Calculated with PBEsol in VASP, the maximum atomic spin moment and mean nearest-neighbour distance of 8 crystals that contain platinum are collected in the table below. Mean atomic masses in the table follow directly from the formulas and are not results of the calculations.

```
crystal	mean atomic mass (u)	max. spin moment of an atom (μB)	mean nearest-neighbour distance (Å)
CoCu3Pt4O8 (R-3m)	72	0.2	1.93
Ni2Pt12Ru (I4/m)	171	0.6	2.70
Ni6PtSn (P4/mmm)	83	0.7	2.55
CoNi12PdPt2 (Fmm2)	79	1.9	2.46
Fe2CoPt5 (I4/mmm)	143	3.1	2.69
FeNi2Pt12 (I4/m)	168	3.1	2.69
MnAgPtPb (P4/nmm)	141	3.9	2.81
GdPtSn2 (P4/mmm)	147	6.8	3.11
```

The maximum atomic spin moment and the mean nearest-neighbour distance tend to rise together: crystals with a larger maximum atomic spin moment mostly show a larger mean nearest-neighbour distance. With a maximum atomic spin moment of 1.9 μB, CoNi12PdPt2 exceeds Ni2Pt12Ru (0.6 μB) in this respect, yet the mean nearest-neighbour distance of CoNi12PdPt2, 2.46 Å, is smaller than that of Ni2Pt12Ru, 2.70 Å. The 4 crystals that contain nickel have a mean maximum atomic spin moment of 1.6 μB, the others one of 3.5 μB.